How crystals that contain titanium compare in maximum atomic spin moments

For 15 crystals that contain titanium, we calculate the maximum atomic spin moments with r2SCAN, running the calculations in the unnamed plane-wave code, and collect the results in the table below. All calculations start from crystal structures that PBEsol has already relaxed. The formula alone fixes the mean atomic mass, so this column is not a computed result.

| crystal | structure | mean atomic mass (u) | max. spin moment of an atom (μB) |
|---|---|---|---|
| TiNiO3 | R-3 | 30.9 | 1.6 |
| Ti2CrN3 | C2/m | 31.6 | 2.0 |
| Ti4CrMoN6 | C2/m | 35.3 | 2.1 |
| ZrTi3CrN5 | I4mm | 35.7 | 2.3 |
| HfTiV2O8 | Cm | 38.0 | 0.7 |
| HfTiV2O8 | C222 | 38.0 | 0.8 |
| HfTiV2O8 | P1 | 38.0 | 0.8 |
| TiTaV2O8 | Cm | 38.2 | 1.1 |
| Hf2Ti4TaNbO16 | Imm2 | 44.9 | 0.4 |
| Hf2TiVO8 | Pmm2 | 48.6 | 0.9 |
| TiVW2O8 | Cm | 49.5 | 1.1 |
| HfTiTa2O8 | C222 | 59.7 | 0.8 |
| CaTiAsBr | Pmm2 | 60.7 | 1.6 |
| TiNbCo8W2 | P3m1 | 81.7 | 1.7 |
| LaTiPb4 | P6/mmm | 169.3 | 1.9 |

This set of crystals reveals no clear connection between the mean atomic mass and the maximum atomic spin moment. ZrTi3CrN5 has the largest maximum atomic spin moment in the table, 2.3 μB, while Hf2Ti4TaNbO16 has the smallest, 0.4 μB. Split the table in two: 9 crystals contain oxygen and average a maximum atomic spin moment of 0.9 μB, and the remaining ones average 1.9 μB. HfTiTa2O8 and CaTiAsBr have nearly the same mean atomic mass, 59.7 u and 60.7 u, but clearly different maximum atomic spin moments, 0.8 μB and 1.6 μB.

Such calculations cannot tell whether all of these crystals can be made. A few of them exist only on paper.